The table below lists the mean nearest-neighbour distance, ionisation energy, minimum direct gap and electron affinity of 9 films with (11-20) faces, all calculated with AM05 in SIESTA 5.4.2.

```
crystal           crystal structure   film  mean nearest-neighbour distance (Å)  ionisation energy (eV)  minimum direct gap (eV)  electron affinity (eV)
AlP(11-20)                 wurtzite  5.8 Å                                 2.35                   5.590                      1.5                    4.40
SbAs(11-20)                     R3m  6.1 Å                                 2.61                   4.773                      0.5                    4.34
CdHgTeSe(11-20)                 R3m  8.9 Å                                 2.67                   5.236                      1.1                    4.17
ZnCd2SeS2(11-20)               P3m1  8.3 Å                                 2.42                   5.837                      2.0                    3.86
Cd2SeS(11-20)                   R3m  4.2 Å                                 2.51                   5.901                      2.3                    3.63
MgZnSe2(11-20)                 P3m1  8.2 Å                                 2.47                   6.112                      2.6                    3.55
AlN(11-20)                 wurtzite  6.3 Å                                 1.83                   5.905                      2.9                    2.97
ZnTe(11-20)                wurtzite  8.6 Å                                 2.61                   5.289                      2.3                    2.94
KYS2(11-20)                    R-3m  4.0 Å                                 2.73                   5.099                      3.2                    1.92
```

By and large, the higher the ionisation energy, the smaller the mean nearest-neighbour distance. Cd2SeS(11-20) and AlP(11-20) go against this tendency. Cd2SeS(11-20) has the higher ionisation energy (5.901 eV against 5.590 eV), yet its mean nearest-neighbour distance is larger than that of AlP(11-20): 2.51 Å compared with 2.35 Å. In ionisation energy, Cd2SeS(11-20) and AlN(11-20) hardly differ (5.901 eV and 5.905 eV), yet the mean nearest-neighbour distance of Cd2SeS(11-20) is 2.51 Å while that of AlN(11-20) is 1.83 Å.